Results for point defects in crystals that contain niobium: outward shift of the neighbours and maximum shift of a host atom

Using UPET 0.3.1 with PET-OMAD-S, we computed the outward shift of the neighbours and maximum shift of a host atom of 9 point defects in crystals that contain niobium. The table gives the values.

| crystal | crystal structure | defect | mean outward shift of neighbours (Å) | max. shift of a host atom (Å) |
|---|---|---|---|---|
| NbIrRu2 | P4/mmm | Ru-on-Ir antisite, cell of 32 atoms | -0.01 | 0.01 |
| Nb2PtRu | P4/mmm | Ru-on-Nb antisite, cell of 32 atoms | -0.07 | 0.19 |
| TiNbRu2 | P4/mmm | Ti vacancy, cell of 31 atoms | 0.04 | 0.08 |
| NbMo2CN2 | P-6m2 | Nb vacancy, cell of 23 atoms | 0.08 | 0.08 |
| NbPt2Si3 | Pmc2_1 | Si vacancy (next to 2 Nb, 4 Pt and 2 Si), cell of 23 atoms | 0.02 | 0.18 |
| Ta2NbC3 | P-3m1 | Nb-on-Ta antisite, cell of 24 atoms | 0.02 | 0.02 |
| TaNb2WC2 | P3m1 | Ta vacancy, cell of 23 atoms | 0.03 | 0.08 |
| Ta3Nb5N8 | Pm | N vacancy (site 2 of 4), cell of 31 atoms | -0.02 | 0.04 |
| Nb6AlSb | Pm-3 | Al vacancy, cell of 31 atoms | 0.00 | 0.02 |

The Nb vacancy in NbMo2CN2 came out with the largest outward shift of the neighbours, 0.08 Å, while the Ru-on-Nb antisite in Nb2PtRu had the smallest outward shift of the neighbours, -0.07 Å. In this table, the maximum shift of a host atom and the outward shift of the neighbours showed no clear relation to each other.